I calculated the density and band gap of 8 crystals that contain oxygen with PW91 in SIESTA 5.4.2, and the table below lists the results.

```
crystal     structure  density (g/cm³)  band gap (eV)
W2SnO8           Cmmm              7.6           0.00
Ba2LaTaO6         R-3              7.0           3.61
LaTaSn2O6         R-3              7.0           2.32
WMoO6            P2_1              5.4           1.11
La4Se3S2O2       Amm2              5.2           1.00
Li2GeO3        Cmc2_1              3.3           3.35
CsClO4          F-43m              3.1           5.16
BPO4              I-4              2.8           7.32
```

- The density and the band gap tend to move in opposite directions in this table, although a few rows break the pattern.
- One exception is Ba2LaTaO6: its density is higher than that of La4Se3S2O2 (7.0 g/cm³ against 5.2 g/cm³), yet its band gap is larger (3.61 eV against 1.00 eV).
- Taking only the 3 crystals that contain lanthanum, I get a mean density of 6.4 g/cm³. The others give 4.4 g/cm³.

PW91 usually gives volumes slightly larger than measured, so these densities are likely a bit too low.